## Summary of effective hole mass and mean nearest-neighbour distance in crystals of space group Cm that contain sulfur

Using GPAW with LDA, we computed the effective hole mass and mean nearest-neighbour distance of 7 crystals of space group Cm that contain sulfur. The table summarizes the results.

| crystal | hole mass (mₑ) | mean nearest-neighbour distance (Å) |
|---|---|---|
| WMoTe2S2 | 1.54 | 2.48 |
| Na2In2SeS3 | 0.73 | 2.67 |
| Zn3Al3As2PS3 | 0.30 | 2.32 |
| Na2In2Se3S | 0.61 | 2.73 |
| ZnCd3TeSe2S | 0.16 | 2.46 |
| Ge5Te4S | 0.06 | 2.70 |
| W2Se3S | 0.80 | 2.44 |

Within this set, mean nearest-neighbour distance and effective hole mass appear unrelated. The largest effective hole mass in the table belongs to WMoTe2S2 (1.54 mₑ), the smallest to Ge5Te4S (0.06 mₑ).